### Computed change in volume per atom, maximum gap near the Fermi level and distance to the site's neighbours, point defects in crystals that contain tin

The table below lists the change in volume per atom, maximum gap near the Fermi level and distance to the site's neighbours of 16 point defects in crystals that contain tin, which I calculated with PBEsol in VASP.

| crystal | crystal structure | defect | change in volume (%) | max. gap near the Fermi level (eV) | mean distance to neighbours (Å) |
|---|---|---|---|---|---|
| Ga4SnO8 | C2/m | 12.5% Cl | 7.434 | 0.53 | 2.7426 |
| SnS2 | Fd-3m | Se-doped, cell of 24 atoms | 0.907 | 0.91 | 2.6879 |
| CdSnO3 | C2/m | 5.56% N | 0.681 | 0.28 | 2.1857 |
| SiSnC2 | P3m1 | Sb-doped, cell of 32 atoms | 2.448 | 0.47 | 2.1707 |
| ZrTiPd2Sn2 | P-4m2 | 12.5% Cu | −0.777 | 0.35 | 2.6617 |
| SnC | zinc blende | N-doped, cell of 32 atoms | 0.125 | 0.47 | 2.2029 |
| MgSnO3 | R32 | 25% Ga | −2.434 | 2.48 | 2.0288 |
| HfSnO4 | Pmn2_1 | Ta-doped, cell of 24 atoms | 0.990 | 2.04 | 2.0143 |
| SnO2 | rutile | N-doped, +2% biaxial strain in the (001) plane, cell of 24 atoms | 0.475 | 0.81 | 2.1175 |
| Si2SnC3 | P3m1 | N-doped, cell of 24 atoms | −0.980 | 0.58 | 2.0404 |
| Si5SnC6 | Cm | 16.7% B | 3.042 | 0.66 | 2.0443 |
| ZnSnO3 | R-3 | Ge-doped, cell of 40 atoms | −1.542 | 1.48 | 1.9363 |
| SnSiO4 | Cmmm | Al-doped, +1.5% biaxial strain in the (001) plane, cell of 24 atoms | 1.269 | 2.10 | 1.9386 |
| TiPtSn | half-Heusler | La-doped, cell of 24 atoms | 4.093 | 0.67 | 2.8222 |
| HfSi2SnO8 | I-4m2 | Ga-doped, cell of 36 atoms | 1.750 | 2.75 | 1.8077 |
| BaSnO3 | P4/mmm | 16.7% In, −3% biaxial strain in the (001) plane | 1.130 | 1.79 | 2.1005 |

I get the largest distance to the site's neighbours for La-doped TiPtSn, at 2.8222 Å, and the smallest distance to the site's neighbours for Ga-doped HfSi2SnO8, at 1.8077 Å. Sorting by distance to the site's neighbours roughly reverses the order by maximum gap near the Fermi level, since larger distances to the site's neighbours tend to come with smaller maximum gaps near the Fermi level. La-doped TiPtSn and CdSnO3 with 5.56% N go against this. La-doped TiPtSn has the larger distance to the site's neighbours of the two, 2.8222 Å compared with 2.1857 Å, but its maximum gap near the Fermi level, 0.67 eV, is larger than the 0.28 eV of CdSnO3 with 5.56% N. I see the same break in the pattern for Se-doped SnS2 compared with Sb-doped SiSnC2. Se-doped SnS2 has a larger distance to the site's neighbours, 2.6879 Å to 2.1707 Å, while its maximum gap near the Fermi level (0.91 eV) is larger than that of Sb-doped SiSnC2 (0.47 eV).